## Computed minimum direct gap and electron affinity for a set of films that contain aluminium

Listed in this table are 8 films that contain aluminium, together with their minimum direct gap and electron affinity. All values were calculated with r2SCAN+D4 using VASP. The crystal structures had previously been relaxed with PBEsol, and these calculations were made on the relaxed structures.

| crystal | crystal structure | film | minimum direct gap (eV) | electron affinity (eV) |
|---|---|---|---|---|
| InAlSb2(11-20) | P3m1 | 6.7 Å | 1.12 | 4.5 |
| Al2AsP(11-20) | R3m | 7.9 Å | 1.85 | 4.3 |
| AlGa4Sb5(11-20) | R3m | 8.7 Å | 1.27 | 4.0 |
| Al2GaInN4(010) | Cm | 8.1 Å | 1.84 | 3.8 |
| Al3InN4(11-20) | P3m1 | 8.0 Å | 1.78 | 3.7 |
| Al4C3(11-20) | R-3m | 8.3 Å | 1.44 | 3.7 |
| LiAlO2(11-20) | R-3m | 8.4 Å | 4.16 | 1.9 |
| Al2O3(0001) | R-3c | 6.5 Å | 6.00 | 1.5 |

The electron affinity ranges from 1.5 eV for Al2O3(0001) to 4.5 eV for InAlSb2(11-20). The electron affinity generally decreases as the minimum direct gap increases. Where the minimum direct gap is larger, the electron affinity is for the most part smaller. The tendency does not hold for Al2AsP(11-20) and Al4C3(11-20). With a minimum direct gap of 1.85 eV, Al2AsP(11-20) lies above Al4C3(11-20) at 1.44 eV, yet the electron affinity of Al2AsP(11-20) is larger, with 4.3 eV against 3.7 eV.